### Calculated formation energy and Poisson's ratio of crystals of space group C2/m

Here I report calculated formation energy and Poisson's ratio for 17 crystals of space group C2/m. All values come from PET-OMat-S calculations carried out in UPET 0.3.1.

```
crystal	formation energy (eV/atom)	Poisson's ratio
ZrTi5N6	-1.76	0.26
ScAl2Ga2N5	-0.87	0.24
Ta2Nb3N5	-0.93	0.36
VNi4Mo	-0.16	0.31
Mg2MnB6	-0.17	0.22
Ta2W3	-0.07	0.35
HfTi5W2C8	-0.68	0.22
Cu3Ir	0.08	0.36
Sr3Ir2S7	-0.96	0.39
Mg3Te2S	-0.95	0.24
TaNbVC3	-0.52	0.24
Ru2W3Si10	-0.30	0.24
Co4Ru	0.12	0.25
Ti5VN6	-1.66	0.26
MgCo2Sn2S2	-0.24	0.27
Co2Cu	0.10	0.31
Ta4NbCrC4	-0.45	0.27
```

No consistent trend links the formation energy to the Poisson's ratio among these crystals. The mean formation energy is -1.37 eV/atom for the 3 crystals that contain titanium and -0.38 eV/atom for those that do not.